The table below lists ionisation energy, electron affinity and minimum direct gap for 9 films with (100) faces that contain oxygen. All values were calculated with WC in SIESTA. Before these calculations, the structures were relaxed with PBE.

```
crystal         crystal structure    film  ionisation energy (eV)  electron affinity (eV)  minimum direct gap (eV)
SiGeO4(100)                  Cmmm  15.3 Å                     8.0                   5.633                      2.3
LaNbSi2O8(100)              I-4m2   6.9 Å                     7.2                   4.740                      2.5
ZrHfO4(100)                  P2_1  15.3 Å                     7.1                   3.702                      3.4
Al2O3(100)                   C2/m  17.4 Å                     7.0                   2.788                      4.4
LaAlO3(100)                I4/mcm   8.1 Å                     6.1                   2.324                      3.8
Sr2TiSnO6(100)               I4/m  11.3 Å                     6.1                   3.463                      2.6
HfO2(100)                P4_2/nmc  14.4 Å                     5.7                   2.006                      3.8
LaClO(100)                 P4/nmm   6.2 Å                     5.3                   1.451                      4.0
ZrO2(100)                P4_2/nmc   5.4 Å                     4.9                   2.237                      2.6
```

Crystals with a higher ionisation energy mostly have a larger electron affinity as well. It is a tendency, not a strict rule. Al2O3(100) is one case that doesn't fit. Its ionisation energy of 7.0 eV is higher than the 6.1 eV of Sr2TiSnO6(100). Its electron affinity of 2.788 eV is smaller than the 3.463 eV of Sr2TiSnO6(100). The ionisation energy of SiGeO4(100) is the highest here, 8.0 eV. The ionisation energy of ZrO2(100) is the lowest, 4.9 eV.